We calculated the band gap, electron affinity and ionisation energy of 10 films with (110) faces. The method was PBE, and the runs were done in CP2K. Before these calculations, the crystal structures had been relaxed. The method for that was r2SCAN.

| crystal | crystal structure | film | band gap (eV) | electron affinity (eV) | ionisation energy (eV) |
|---|---|---|---|---|---|
| SiGeO4(110) | I4_1md | 6.5 Å | 3.006 | 5.69 | 8.7 |
| Rb2SiF6(110) | Fm-3m | 12.2 Å | 6.644 | 1.42 | 8.1 |
| InAgSe2(110) | I-42d | 6.4 Å | 1.450 | 4.22 | 5.7 |
| RbBr(110) | rock salt | 7.4 Å | 3.460 | 1.78 | 5.2 |
| LiMgAs(110) | half-Heusler | 11.0 Å | 1.423 | 3.30 | 4.7 |
| Al7Sb2As5(110) | – | 14 Å, Sb at the surface | 0.390 | 4.34 | 4.7 |
| ZrCoBi(110) | half-Heusler | 4.4 Å | 0.186 | 3.73 | 3.9 |
| YAuSn(110) | half-Heusler | 4.7 Å | 0.401 | 3.48 | 3.9 |
| LaSO(110) | Cmce | 8.0 Å | 1.890 | 1.72 | 3.6 |
| YPtSb(110) | half-Heusler | 4.6 Å | 0.215 | 3.29 | 3.5 |

Put the band gap next to the ionisation energy. Where the band gap is larger, the ionisation energy is mostly higher as well. LaSO(110) and Al7Sb2As5(110) break the pattern. The band gap of LaSO(110) is larger: 1.890 eV against 0.390 eV. But its ionisation energy is lower: 3.6 eV against 4.7 eV. Rb2SiF6(110) has the largest band gap here, 6.644 eV. ZrCoBi(110) has the smallest, 0.186 eV.